**On the effective hole mass, effective electron mass and formation energy of crystals of four elements**

In this table you will find 9 crystals of four elements. I computed their effective hole mass, effective electron mass and formation energy with PBEsol, running GPAW. One column differs from the others: the mean atomic mass is given by the formula, not by the calculations.

| crystal | mean atomic mass (u) | hole mass (mₑ) | electron mass (mₑ) | formation energy (eV/atom) |
|---|---|---|---|---|
| ScZn2Al3O8 (R-3m) | 27 | 1.318 | 0.348 | -2.7176 |
| Ti2MnSnO6 (R3) | 37 | 2.276 | 2.305 | -2.3177 |
| Mg2ZnCdS4 (Pm) | 44 | 0.648 | 0.208 | -1.0677 |
| Mg3Zn3Se2S4 (P3m1) | 46 | 0.407 | 0.177 | -1.0614 |
| MgZnCd2O4 (P1) | 47 | 0.386 | 0.123 | -1.5135 |
| AlGaInAs3 (Fdd2) | 73 | 0.095 | 0.039 | -0.3021 |
| Cs4Sn3PbCl12 (Im-3m) | 76 | 0.087 | 0.170 | -1.5160 |
| Al3Ga2InSb6 (Cm) | 89 | 0.088 | 0.040 | -0.1167 |
| AlGaAg2Te4 (I-4) | 103 | 0.157 | 0.072 | -0.2645 |

As a rough rule, the larger the effective electron mass, the lower the formation energy, with some exceptions. I would point to Mg2ZnCdS4 and Cs4Sn3PbCl12 as a case that goes against this. Although Mg2ZnCdS4 has the larger effective electron mass (0.208 mₑ, compared with 0.170 mₑ), its formation energy (-1.0677 eV/atom) is higher than that of Cs4Sn3PbCl12 (-1.5160 eV/atom). Mg3Zn3Se2S4 and MgZnCd2O4 break the tendency too. I get a larger effective electron mass for Mg3Zn3Se2S4 (0.177 mₑ, compared with 0.123 mₑ for MgZnCd2O4), but the formation energy of Mg3Zn3Se2S4 is higher, at -1.0614 eV/atom compared with -1.5135 eV/atom. The mean formation energy is -0.2278 eV/atom for the 3 crystals that contain gallium and -1.6990 eV/atom for all others.